MACE-MPA-0 calculations in MACE give the density, formation energy and volume per atom of the 11 crystals that contain aluminium listed here. The mean atomic mass is not a calculated result but follows from the formula.

| crystal | density (g/cm³) | mean atomic mass (u) | formation energy (eV/atom) | volume per atom (Å³) |
|---|---|---|---|---|
| Al2CuAg (Pmm2) | 6.199 | 56 | -0.06 | 15.1 |
| Zr4AlCdC2 (P-6m2) | 6.122 | 66 | -0.64 | 17.9 |
| HfTi4Al2N7 (R3m) | 6.400 | 37 | -1.56 | 9.7 |
| YAl5N6 (C2/m) | 4.445 | 26 | -1.19 | 9.6 |
| Al5Cu (Amm2) | 3.524 | 33 | 0.00 | 15.6 |
| AlB5N6 (P3m1) | 3.433 | 14 | -1.03 | 6.7 |
| Al2GaInSb4 (P3m1) | 4.804 | 91 | -0.15 | 31.3 |
| Al2In2PN3 (Pm) | 4.902 | 45 | -0.38 | 15.1 |
| AlCoRu (I4mm) | 8.302 | 62 | -0.28 | 12.5 |
| La2AlGaO6 (P4/mbm) | 6.724 | 47 | -3.14 | 11.6 |
| Al6Co2CuIr3 (P-3m1) | 9.765 | 77 | -0.72 | 13.0 |

- A larger volume per atom tends to go with a higher formation energy.
- La2AlGaO6 and AlB5N6 run against this: La2AlGaO6 has the larger volume per atom (11.6 Å³ against 6.7 Å³), yet its formation energy is lower (-3.14 eV/atom against -1.03 eV/atom).
- Likewise, Zr4AlCdC2 combines a larger volume per atom than Al2CuAg (17.9 Å³ against 15.1 Å³) with a lower formation energy (-0.64 eV/atom against -0.06 eV/atom).
- Averaged over the 4 crystals that contain nitrogen, the volume per atom is 10.3 Å³, against 16.7 Å³ for the others.
- Al2GaInSb4 has the largest volume per atom, 31.3 Å³, and AlB5N6 the smallest, 6.7 Å³.